Listed here are 8 point defects in crystals that contain silver with their distance to the site's neighbours, change in volume per atom and maximum gap near the Fermi level, each obtained from an r2SCAN calculation in VASP.

```
crystal      crystal structure                      defect  mean distance to neighbours (Å)  change in volume (%)  max. gap near the Fermi level (eV)
AlAgS2                   I-42d  Pb-doped, cell of 32 atoms                            2.660                  3.43                                 1.4
CdAg2SnSeS3                 Cm                    16.7% Cl                            2.798                  2.83                                 0.3
AgReO4                  I4_1/a                    12.5% Pb                            2.583                  1.20                                 2.2
NbAg3Se4                 P-43m   P-doped, cell of 32 atoms                            2.424                 −0.86                                 1.4
K2AgAs                    Cmcm                      25% Sn                            2.698                  5.00                                 0.6
Ag3SBr                      R3                    14.3% Se                            2.772                 −0.80                                 0.9
AlAgSiO4                   I-4  Ga-doped, cell of 35 atoms                            1.831                  0.15                                 2.6
BeAg2SnS4                  I-4  In-doped, cell of 32 atoms                            2.463                 −0.14                                 1.4
```

For distance to the site's neighbours, the range runs from 1.831 Å for Ga-doped AlAgSiO4 up to 2.798 Å for CdAg2SnSeS3 with 16.7% Cl. Looking across the table, maximum gap near the Fermi level tends to fall as distance to the site's neighbours rises, although the trend is not strict. The trend does not hold for AgReO4 with 12.5% Pb and P-doped NbAg3Se4. Although AgReO4 with 12.5% Pb has the larger distance to the site's neighbours (2.583 Å against 2.424 Å), its maximum gap near the Fermi level is larger: 2.2 eV against 1.4 eV.